## Calculated volume per atom, net spin moment per atom and lattice parameter c of crystals of space group C2/m

We calculated the volume per atom, net spin moment per atom and lattice parameter c of 7 crystals of space group C2/m with vdW-DF-C09, using SIESTA 5.4.2, and collected the results in this table.

```
crystal    volume per atom (Å³)  net moment per atom (μB)  c (Å)
TiNbV2O8                 10.449                     0.247   4.62
NbV2IrO8                 10.390                     0.138   4.74
NbV2RuO8                 10.267                     0.047   4.75
LiCo3O6                   9.598                     0.200   5.04
Sr2HfRuO6                12.786                     0.192   5.70
MnBr2                    25.143                     0.000   6.12
FePS3                    18.395                     0.000   6.43
```

In most cases, the crystals with a larger lattice parameter c show a smaller net spin moment per atom. LiCo3O6 and NbV2IrO8 go against the trend. With 5.04 Å against 4.74 Å, LiCo3O6 has the larger lattice parameter c, yet its net spin moment per atom of 0.200 μB is larger than the 0.138 μB of NbV2IrO8.